I ran RPBE calculations in SIESTA 5.4.2 for 9 crystals that contain oxygen, and the table collects their band gaps. Before these calculations, the structures had been relaxed with PBE. Mean atomic masses are not from the calculations but from the formulas.

| crystal | structure | mean atomic mass (u) | band gap (eV) |
|---|---|---|---|
| YAlO3 | R-3c | 33 | 5.104 |
| Ba2TiSnO6 | Pmm2 | 54 | 1.673 |
| ZrHfO4 | I4_1/a | 56 | 4.274 |
| FeNiSi2O6 | R-3 | 27 | 0.000 |
| ScNbPb2O6 | Amm2 | 65 | 2.876 |
| Al2GaInO6 | Cm | 33 | 2.339 |
| ZrO2 | P2_1/c | 41 | 3.576 |
| Zr2HfTiO8 | Cm | 45 | 2.857 |
| Y4AsClO4 | C2/m | 53 | 0.530 |

Band gap ranges from 0.000 eV for FeNiSi2O6 up to 5.104 eV for YAlO3. Between mean atomic mass and band gap there is no clear pattern in this table. Of the entries, 3 contain zirconium. Their mean band gap is 3.569 eV, while the other crystals come to 2.087 eV. Band gaps from RPBE usually fall below the measured ones.